# Point defects in crystals that contain indium and their distance to the site's neighbours, maximum gap near the Fermi level and change in volume per atom

For 7 point defects in crystals that contain indium, distance to the site's neighbours, maximum gap near the Fermi level and change in volume per atom were calculated with Quantum ESPRESSO at the PBE level, and the results are collected below.

| crystal | crystal structure | defect | mean distance to neighbours (Å) | max. gap near the Fermi level (eV) | change in volume (%) |
|---|---|---|---|---|---|
| GaInAsP | R3m | 25% Zn | 2.43 | 0.3 | -3.423 |
| AlGa2InO6 | R3 | Sn-doped, cell of 40 atoms | 2.12 | 2.1 | 3.131 |
| Al2InN3 | Cmc2_1 | 16.7% C | 2.00 | 1.5 | 2.875 |
| Sc4InN5 | R-3m | 6.67% O | 2.31 | 0.7 | -0.269 |
| In2O3 | R-3c | Sn-doped, cell of 30 atoms | 2.14 | 0.6 | 0.851 |
| GaInO3 | P6_3/mmc | 25% Ge | 1.97 | 0.3 | 1.717 |
| AlGaIn2N4 | P3m1 | Zn-doped, cell of 32 atoms | 2.10 | 0.5 | 0.858 |

Among these crystals, GaInAsP with 25% Zn has the largest distance to the site's neighbours (2.43 Å) and GaInO3 with 25% Ge the smallest (1.97 Å). Looking across the table, change in volume per atom tends to fall as distance to the site's neighbours rises, although the trend is not strict. For Sn-doped AlGa2InO6 and GaInO3 with 25% Ge, things go the other way: Sn-doped AlGa2InO6 leads in distance to the site's neighbours with 2.12 Å against 1.97 Å, but its change in volume per atom is larger, at 3.131 % compared with 1.717 %.